## Outward shift of the neighbours, maximum shift of a host atom and defect formation energy calculated for point defects in crystals that contain carbon

The table below lists the outward shift of the neighbours, maximum shift of a host atom and defect formation energy of 10 point defects in crystals that contain carbon, all calculated with SevenNet-l3i5 in SevenNet.

| crystal | crystal structure | defect | mean outward shift of neighbours (Å) | max. shift of a host atom (Å) | defect formation energy (eV) |
|---|---|---|---|---|---|
| NbC | zinc blende | C vacancy, cell of 31 atoms | −0.01 | 0.1 | 0.0 |
| SiC | I4/mmm | C vacancy, +2% biaxial strain in the (001) plane, cell of 31 atoms | 0.16 | 0.2 | 0.5 |
| Zr4CN3 | Pm-3m | C vacancy, cell of 31 atoms | 0.02 | 0.0 | 1.2 |
| Ta3Nb2CN4 | P3m1 | C vacancy, cell of 39 atoms | 0.04 | 0.1 | 1.2 |
| Ti4CN3 | Cmmm | C-on-N antisite (site 1 of 2), cell of 32 atoms | −0.01 | 0.0 | 1.7 |
| TaSi3C4 | P3m1 | C vacancy (site 2 of 4), cell of 31 atoms | −0.10 | 0.4 | 2.0 |
| Si3SnC4 | P-43m | Sn-on-Si antisite, cell of 64 atoms | 0.21 | 0.2 | 2.4 |
| WSiC2 | R3m | W vacancy, cell of 27 atoms | 0.13 | 0.2 | 2.7 |
| Si6GeSn2C7 | P3m1 | C vacancy (site 7 of 7), cell of 47 atoms | −0.03 | 0.3 | 2.9 |
| Hf2CN | P2/m | Hf vacancy (site 4 of 4), cell of 23 atoms | 0.10 | 0.1 | 5.5 |

No clear connection between the outward shift of the neighbours and the maximum shift of a host atom was found in this set.

We considered neutral defects only, and their energies assumed that atoms were exchanged with the pure elements.